This table holds calculated values of the minimum direct gaps for 14 crystals of space group P3m1. The calculations were done in GPAW at the HSE06@PBE level. The crystal structures used here had been relaxed beforehand with PBE. The mean atomic mass is not a calculated result. It follows directly from the chemical formula.

| crystal | mean atomic mass (u) | minimum direct gap (eV) |
|---|---|---|
| Cd3Te2Se | 112 | 0.887 |
| BaSrCaMgGe2O8 | 40 | 5.350 |
| SnPb2SeS2 | 113 | 0.454 |
| Zn3CdS4 | 55 | 2.510 |
| CsAu3PCl | 132 | 1.227 |
| MgZn3Cd2O6 | 45 | 1.443 |
| MgZn5Pb2Te8 | 112 | 1.788 |
| LiAgBrCl | 58 | 3.374 |
| CsLiS2 | 51 | 2.213 |
| Al6AsP5 | 33 | 2.732 |
| Al3InP4 | 40 | 2.418 |
| ZnBeO2 | 27 | 3.981 |
| Ge2SnTe2Se | 100 | 0.786 |
| MgZnCd2O4 | 47 | 1.767 |

There is a general tendency for the minimum direct gap to be smaller in crystals whose mean atomic mass is higher. Not every pair follows this. Although LiAgBrCl has a higher mean atomic mass than MgZn3Cd2O6 (58 u against 45 u), its minimum direct gap is larger (3.374 eV against 1.443 eV). The mean minimum direct gap is 0.709 eV among the 3 crystals that contain selenium and 2.618 eV among the rest.